Crystals of three elements: mean nearest-neighbour distance, minimum optical phonon frequency and bulk modulus

The table lists mean nearest-neighbour distance, minimum optical phonon frequency and bulk modulus for 12 crystals of three elements, calculated with GFN1-xTB in tblite 0.8.0.

| crystal | structure | mean nearest-neighbour distance (Å) | min. optical phonon at Γ (cm⁻¹) | bulk modulus (GPa) |
|---|---|---|---|---|
| Si4SnC5 | I-4m2 | 1.937 | 120 | 196 |
| Al5SbP4 | Imm2 | 2.388 | 40 | 71 |
| Ga4SbAs3 | Amm2 | 2.516 | 28 | 56 |
| Al4GaP5 | Imm2 | 2.404 | 82 | 67 |
| Ge5Sn2C | R3m | 2.351 | 30 | 71 |
| Ti4C3N | Pm-3m | 2.130 | 225 | 266 |
| Si4GeSn | Imm2 | 2.455 | 52 | 78 |
| Al4AsP3 | R3m | 2.390 | 55 | 69 |
| Al8SbP7 | Cm | 2.394 | 29 | 70 |
| B2AsP | P-4m2 | 2.004 | 219 | 157 |
| In5As4P | I-4 | 2.606 | 40 | 55 |
| In4As3P | P-43m | 2.601 | 18 | 56 |

Crystals with a larger mean nearest-neighbour distance tend to have a lower bulk modulus. Compared with Al4AsP3, Si4GeSn has a larger mean nearest-neighbour distance (2.455 Å against 2.390 Å) but a higher bulk modulus (78 GPa against 69 GPa), contrary to the tendency. The mean nearest-neighbour distance ranges from 1.937 Å for Si4SnC5 to 2.606 Å for In5As4P.